**Properties of crystals that contain oxygen: Debye temperature and shear modulus**

Listed here are 8 crystals that contain oxygen with their Debye temperature and shear modulus. The values were calculated with PBEsol, using Quantum ESPRESSO. The mean atomic mass requires no calculation beyond the formula itself.

| crystal | structure | mean atomic mass (u) | elastic Debye temperature (K) | shear modulus (GPa) |
|---|---|---|---|---|
| ScNO4 | I4_1/amd | 20.49 | 653.20 | 62.14 |
| Ba2ZrO4 | I4/mmm | 61.41 | 404.53 | 59.28 |
| NaInO2 | R-3m | 42.45 | 459.30 | 58.74 |
| La2O3 | R-3 | 65.16 | 351.15 | 45.74 |
| Na8SO3 | Pm-3m | 22.00 | 421.98 | 23.43 |
| SnSiO4 | C222_1 | 35.13 | 264.68 | 15.50 |
| AlAgO2 | I-42d | 41.71 | 236.78 | 14.53 |
| KHgAs3O6 | R3 | 50.95 | 158.62 | 7.01 |

Crystals with a higher shear modulus tend to have a higher Debye temperature as well, although the relation is not strict. Compared with NaInO2, Ba2ZrO4 has the higher shear modulus (59.28 GPa against 58.74 GPa) and yet the lower Debye temperature (404.53 K against 459.30 K). In this table the highest Debye temperature belongs to ScNO4 (653.20 K) and the lowest to KHgAs3O6 (158.62 K).